# Surface energy and mean nearest-neighbour distance of films that contain germanium

Listed below are 10 films that contain germanium with their surface energy and mean nearest-neighbour distance, all calculated in UPET with PET-OMat-S.

```
crystal	crystal structure	film	surface energy (J/m²)	mean nearest-neighbour distance (Å)
Ni2SiGe(010)	Pmc2_1	17.3 Å	1.783	2.3101
GeSe2(100)	Fdd2	12.7 Å	0.250	2.3693
GeSnSb2(110)	I-42d	8.6 Å	0.246	2.8448
Pt2SiGe(100)	Pmn2_1	3.6 Å	0.828	2.4575
HfCuGe(001)	I4/mmm	20.0 Å	1.567	2.6290
HfGeTe4(110)	Cmc2_1	3.8 Å	0.296	2.7000
FeGe(10-10)	P6/mmm	7.2 Å	1.258	2.4285
HfTa2Si4Ge2(001)	C222	20.1 Å	2.051	2.6123
PdPtGe2(100)	Pmn2_1	9.1 Å	1.002	2.4892
SiGeSn3C3(11-20)	R3m	3.6 Å	0.478	1.9282
```

Of the crystals listed, HfTa2Si4Ge2(001) has the highest surface energy, at 2.051 J/m², and GeSnSb2(110) the lowest, at 0.246 J/m². No clear link between the surface energy and the mean nearest-neighbour distance appears in these data. For GeSe2(100) and GeSnSb2(110), the surface energy is close, at 0.250 J/m² and 0.246 J/m². The mean nearest-neighbour distance, at 2.3693 Å and 2.8448 Å, is not.